# Table of formation energy, minimum direct gap and effective hole mass for crystals of three elements

Using VASP with PBE+D3(BJ), we calculated the formation energy, minimum direct gap and effective hole mass for 9 crystals of three elements. The table shows what came out.

```json
[
  {"crystal": "W4Se7S (Pm)", "formation energy (eV/atom)": -0.60, "minimum direct gap (eV)": 1.091, "hole mass (mₑ)": 0.81},
  {"crystal": "ScB5N6 (Amm2)", "formation energy (eV/atom)": -0.82, "minimum direct gap (eV)": 1.201, "hole mass (mₑ)": 1.36},
  {"crystal": "CdPb3O4 (P4mm)", "formation energy (eV/atom)": -1.03, "minimum direct gap (eV)": 1.617, "hole mass (mₑ)": 0.87},
  {"crystal": "SiPCl (Ima2)", "formation energy (eV/atom)": -0.16, "minimum direct gap (eV)": 1.579, "hole mass (mₑ)": 1.06},
  {"crystal": "W2TeS3 (P-3m1)", "formation energy (eV/atom)": -0.67, "minimum direct gap (eV)": 1.432, "hole mass (mₑ)": 0.70},
  {"crystal": "ZrHfS4 (P2/m)", "formation energy (eV/atom)": -1.68, "minimum direct gap (eV)": 0.902, "hole mass (mₑ)": 0.64},
  {"crystal": "GaBP2 (R3m)", "formation energy (eV/atom)": -0.16, "minimum direct gap (eV)": 1.231, "hole mass (mₑ)": 0.27},
  {"crystal": "BiSbBr6 (C2)", "formation energy (eV/atom)": -0.90, "minimum direct gap (eV)": 2.285, "hole mass (mₑ)": 2.07},
  {"crystal": "W2Se3S (P2/m)", "formation energy (eV/atom)": -0.65, "minimum direct gap (eV)": 1.138, "hole mass (mₑ)": 0.80}
]
```

In this table the formation energy and the effective hole mass are not related in any clear way.